The formation energy and lattice parameter a of 7 crystals of space group I-42m that contain selenium were calculated with PBEsol. The program was Quantum ESPRESSO. The results are in the table.

```
crystal,formation energy (eV/atom),a (Å)
Au2HgSnSe4,-0.098,6.0537
In2CdSe4,-0.534,5.7636
Cu2HgSnSe4,-0.252,5.8177
AgAu2PSe4,0.047,5.8722
CdCu2SnSe4,-0.335,5.8073
MgAg2GeSe4,-0.404,5.8393
Ag2HgSnSe4,-0.201,6.0027
```

Crystals with a larger lattice parameter a mostly have a higher formation energy as well. The trend fails for Au2HgSnSe4 and AgAu2PSe4. Their lattice parameter a values are 6.0537 Å and 5.8722 Å. Their formation energy values are −0.098 eV/atom and 0.047 eV/atom. The formation energy of Au2HgSnSe4 is lower, although its lattice parameter a is larger.